Table entries give the band gaps for 17 crystals that contain zinc. These values come from LDA (VWN) calculations carried out in FLEUR. Before these calculations, all structures were relaxed with rev-vdW-DF2. The mean atomic mass requires no calculation of the crystal. It is fixed by the composition.

| crystal | band gap (eV) | mean atomic mass (u) |
|---|---|---|
| ZnSnTe2 (P4mm) | 0.00 | 110 |
| Zn2GeTe3 (P3m1) | 0.70 | 98 |
| ZnPbS2 (P4mm) | 0.00 | 84 |
| ZnPbS2 (R3m) | 0.64 | 84 |
| ZnCdSe2 (P-3m1) | 0.73 | 84 |
| Zn2GeSe3 (P3m1) | 0.80 | 73 |
| MnZnBr4 (P2/m) | 1.11 | 73 |
| ZnSnS2 (P4mm) | 0.00 | 62 |
| ZnSnO2 (P4mm) | 1.47 | 54 |
| ZnSnO2 (P2_1/m) | 1.10 | 54 |
| Zn2GeS3 (P3m1) | 0.86 | 50 |
| ZnS (P6_222) | 1.30 | 49 |
| ZnGeO2 (C2/m) | 0.85 | 43 |
| MgZn2SnO4 (Cm) | 0.89 | 42 |
| Zn2GeO3 (P3m1) | 0.64 | 42 |
| ZnGeN2 (P-6m2) | 0.00 | 42 |
| ZnSiN2 (P-6m2) | 0.00 | 30 |

The mean atomic mass does not follow the band gap in any evident way. A mean band gap of 0.99 eV is found for the 5 crystals that contain oxygen. The rest of the table gives a mean of 0.51 eV. The series Zn2GeO3 0.64 eV, Zn2GeS3 0.86 eV, Zn2GeSe3 0.80 eV, Zn2GeTe3 0.70 eV shows no steady trend in the band gap as one element moves down its group.